# Memo on Drude plasma energy and volume per atom of crystals of two elements

For 8 crystals of two elements I calculated the Drude plasma energy and volume per atom with MS2 in VASP 6.6.1. The results are in the table that follows.

| crystal | structure | Drude plasma energy (eV) | volume per atom (Å³) |
|---|---|---|---|
| ScAl | CsCl type | 3.6 | 18.833 |
| NbMo | CsCl type | 8.3 | 16.697 |
| TaMo | CsCl type | 8.1 | 16.434 |
| AgPt | P4/mmm | 6.9 | 15.720 |
| PdPt | P4/mmm | 7.9 | 14.674 |
| RhRu | P4/mmm | 9.4 | 13.564 |
| AlRh | CsCl type | 4.7 | 13.137 |
| MoC | WC type | 4.1 | 10.308 |

Knowing the Drude plasma energy of a crystal in this set tells me little about its volume per atom. No crystal in the table exceeds RhRu in Drude plasma energy (9.4 eV), and none falls below ScAl (3.6 eV).